## A table of mean nearest-neighbour distance and surface energy for films that contain arsenic

In the following table, 11 films that contain arsenic are compared by their mean nearest-neighbour distance and surface energy, each value calculated with PET-MAD-S 1.6 in UPET.

\begin{tabular}{lrrrr}
\hline
crystal & crystal structure & film & mean nearest-neighbour distance (Å) & surface energy (J/m²) \\
\hline
Zn2As3I(001) & C2/c & 7.7 Å & 2.4664 & 0.795 \\
Al2BAs3(11-20) & P3m1 & 7.6 Å & 2.2395 & 0.698 \\
Ga6SbAs5(10-10) & P31m & 6.1 Å & 2.4425 & 0.628 \\
Na3AsS4(001) & I-43m & 10.5 Å & 2.4337 & 0.311 \\
Ga2AsN(11-20) & P3m1 & 7.1 Å & 2.0281 & 0.135 \\
NaAsF6(001) & Fm-3m & 12.1 Å & 1.7975 & 0.152 \\
BaCu2As2(100) & I4/mmm & 8.4 Å & 2.5841 & 0.685 \\
Ga3As2P(10-10) & P6\_3mc & 10.2 Å & 2.3796 & 0.629 \\
K2Be2AsP(11-20) & P-6m2 & 7.6 Å & 2.4195 & 0.603 \\
TaNbAsP(100) & Imm2 & 10.1 Å & 2.4967 & 2.500 \\
LiMgAs(100) & P4/nmm & 7.9 Å & 2.5253 & 0.799 \\
\hline
\end{tabular}

BaCu2As2(100) has the largest mean nearest-neighbour distance in the table, 2.5841 Å, and NaAsF6(001) the smallest mean nearest-neighbour distance, 1.7975 Å. Where the surface energy is higher, the mean nearest-neighbour distance is mostly larger too. Al2BAs3(11-20) and Ga6SbAs5(10-10) run against this tendency: the surface energy of Al2BAs3(11-20) is higher (0.698 J/m² against 0.628 J/m²), yet its mean nearest-neighbour distance is smaller (2.2395 Å against 2.4425 Å).